# The Poisson's ratio and lattice parameter a of crystals of space group P6_3mc

This table holds calculated values of the Poisson's ratio and lattice parameter a for 10 crystals of space group P6_3mc, obtained with MACE-MPA-0+D3(BJ) in MACE 0.3.16.

```
crystal   Poisson's ratio  a (Å)
NaLi2Sb              0.24  4.725
Cd4HgSe5             0.38  4.352
ZnHgSe2              0.37  4.167
YInCO                0.30  3.603
NbInC2               0.35  3.484
YAlCO                0.25  3.430
YGaCO                0.29  3.405
MoTeSe               0.27  3.399
HfSiC2               0.45  3.313
TiSiC2               0.36  3.142
```

We find no clear connection between the lattice parameter a and the Poisson's ratio of these crystals.

Calculations of this kind do not show whether all of these crystals can be made, and some of them exist only on paper.